# Change in volume per atom and density of states near the Fermi level of point defects in crystals that contain lanthanum

Below are the change in volume per atom and density of states near the Fermi level of 12 point defects in crystals that contain lanthanum. They come from r2SCAN calculations in VASP 6.6.1.

| crystal | crystal structure | defect | change in volume (%) | DOS within 0.4 eV of the Fermi level (states/eV per atom) |
|---|---|---|---|---|
| La3Al11 | Immm | 9.09% Zn | −0.723 | 0.30 |
| LaMgNi4 | F-43m | Zn-doped, cell of 24 atoms | −0.815 | 0.80 |
| LaIrSi3 | I4mm | Al-doped, cell of 25 atoms | 0.686 | 0.29 |
| La2In8Co | P4/mmm | 12.5% Pb | 1.765 | 0.50 |
| LaIrGe3 | I4mm | 6.67% Si | −0.609 | 0.29 |
| LaCeO2 | R-3m | Sr-doped, cell of 28 atoms | 0.009 | 1.11 |
| LaSi2 | I4_1/amd | Sr-doped, cell of 30 atoms | 0.434 | 0.41 |
| LaZn | CsCl type | Cu-doped, cell of 32 atoms | −0.507 | 0.92 |
| LaTi2O6 | I-42m | Sr-doped, cell of 36 atoms | 0.424 | 0.48 |
| LaPd2As2 | I4/mmm | Au-doped, cell of 25 atoms | 1.098 | 0.32 |
| La2SbTe3 | P4/nmm | 16.7% P | −3.995 | 0.21 |
| LaPt5 | P6/mmm | 16.7% Ba | 0.569 | 0.62 |

In this table, density of states near the Fermi level and change in volume per atom show no clear relation. For density of states near the Fermi level, Sr-doped LaCeO2 stands at the top with 1.11 states/eV per atom. La2SbTe3 with 16.7% P stands at the bottom with 0.21 states/eV per atom.